The table listed the density of states near the Fermi level and mean nearest-neighbour distance of 10 crystals that contain silicon, calculated with r2SCAN+SOC in the unnamed plane-wave code.

```
crystal           DOS within 0.2 eV of the Fermi level (states/eV per atom)  mean nearest-neighbour distance (Å)
HfMo2SiC4 (P3m1)                                                      0.203                               2.0051
Ta3SiGe4 (P-43m)                                                      0.696                               2.4559
TaSi2 (Cmcm)                                                          0.366                               2.5133
Ta3MoSi2 (Fmm2)                                                       0.700                               2.5779
TaW2Si6 (Fmmm)                                                        0.246                               2.6191
HfTa3Si2 (Fmm2)                                                       0.529                               2.6211
Lu2AlSi2 (Immm)                                                       0.426                               2.6292
ZrTa3Si2 (Fmm2)                                                       0.555                               2.6309
ThSi2 (P6/mmm)                                                        0.459                               2.6375
TaSiSb (P4/nmm)                                                       0.192                               2.6990
```

The highest density of states near the Fermi level was calculated for Ta3MoSi2, at 0.700 states/eV per atom, and the lowest density of states near the Fermi level for TaSiSb, at 0.192 states/eV per atom. No clear relation between the mean nearest-neighbour distance and the density of states near the Fermi level appeared in this table.